### The Poisson's ratio, longitudinal speed of sound, volume per atom and Young's modulus of crystals that contain cadmium

I used UPET with PET-MAD-S 1.6 to calculate the Poisson's ratio, longitudinal speed of sound, volume per atom and Young's modulus for 17 crystals that contain cadmium. The table gives the values I obtained.

```
crystal         structure  Poisson's ratio  longitudinal speed of sound (km/s)  volume per atom (Å³)  Young's modulus (GPa)
Cs2CdPbI6           Fm-3m            0.316                                2.42                46.381                     20
ZnCd4Te5              R3m            0.346                                3.18                33.821                     36
CdHgSeS              Pmm2            0.376                                3.30                27.502                     38
AlCdAgTe3              Cm            0.341                                3.43                32.182                     41
Mg3Cd5SeS7            R3m            0.371                                4.51                24.776                     45
MgZnCd2TeS3            Pm            0.356                                4.23                25.420                     48
ZnCdTeSe             P3m1            0.328                                3.57                28.683                     48
Zn2Cd3TeSe4            Cm            0.327                                3.69                27.399                     51
CdCu2SnSe2S2           C2            0.345                                4.14                22.837                     57
AlCd                 R-3m            0.368                                4.09                18.938                     59
Be2Cd2Te3Se           R3m            0.292                                3.80                27.043                     59
Mg3Zn6Cd3Se4S8         Cm            0.336                                4.67                22.825                     60
CdTe            rock salt            0.278                                3.47                28.220                     67
MgCdSi2As4            I-4            0.276                                4.93                23.694                     83
Cd2SeS               R-3m            0.304                                4.24                21.524                     85
Y3AlCdS7             P6_3            0.252                                5.03                21.304                     86
ScCd            CsCl type            0.271                                4.35                22.039                     90
```

At the top of the range for longitudinal speed of sound is Y3AlCdS7 with 5.03 km/s, and at the bottom is Cs2CdPbI6 with 2.42 km/s. The volume per atom and the longitudinal speed of sound mostly move in opposite directions: when the volume per atom is larger, the longitudinal speed of sound is usually lower. For MgCdSi2As4 and AlCd, the relation is reversed. The volume per atom of MgCdSi2As4 is larger (23.694 Å³ against 18.938 Å³), but its longitudinal speed of sound is higher (4.93 km/s against 4.09 km/s). For the 4 crystals that contain magnesium, I got a mean longitudinal speed of sound of 4.58 km/s, compared with 3.75 km/s for all other crystals in the table.